## Computed values of density of states near the Fermi level and change in volume per atom for tungsten-doped crystals

Calculations with r2SCAN in VASP yield the density of states near the Fermi level and change in volume per atom of 15 tungsten-doped crystals, which the table collects.

```
crystal     crystal structure                     defect  DOS within 0.4 eV of the Fermi level (states/eV per atom)  change in volume (%)
V3Ge                    Pm-3n  W-doped, cell of 32 atoms                                                       1.15                   0.7
Cr23C6                  Fm-3m  W-doped, cell of 29 atoms                                                       0.80                   1.6
V2CN                   P4/mmm  W-doped, cell of 32 atoms                                                       0.66                   1.4
Ti5Si3               P6_3/mcm  W-doped, cell of 32 atoms                                                       0.65                  −0.3
Ta2NbIr               Heusler  W-doped, cell of 32 atoms                                                       0.47                  −0.1
TaAl3                    Cmmm  W-doped, cell of 36 atoms                                                       0.45                  −0.7
MoB                      Cmcm  W-doped, cell of 28 atoms                                                       0.41                   0.0
TiMoN2               P6_3/mmc  W-doped, cell of 32 atoms                                                       0.41                   0.1
Nb2C                CdI2 type  W-doped, cell of 27 atoms                                                       0.38                  −0.7
ZrHfTi2Si8                 Pm  W-doped, cell of 24 atoms                                                       0.35                  −0.5
TaNbC                    P3m1  W-doped, cell of 27 atoms                                                       0.32                  −0.8
Zr2TaC2N               I4/mmm  W-doped, cell of 30 atoms                                                       0.28                  −1.6
TiTaAl6                P4/mmm  W-doped, cell of 32 atoms                                                       0.27                  −0.9
Zr2NbC2N                P-3m1  W-doped, cell of 24 atoms                                                       0.25                  −0.9
HfC                 rock salt  W-doped, cell of 32 atoms                                                       0.16                  −1.4
```

The density of states near the Fermi level ranges from 0.16 states/eV per atom for W-doped HfC to 1.15 states/eV per atom for W-doped V3Ge. A larger change in volume per atom is, for the most part, accompanied by a higher density of states near the Fermi level. W-doped TiMoN2 and W-doped Ti5Si3 go against this tendency: W-doped TiMoN2 has the larger change in volume per atom of the two (0.1 % against −0.3 %), yet its density of states near the Fermi level, 0.41 states/eV per atom, is lower than that of W-doped Ti5Si3, 0.65 states/eV per atom.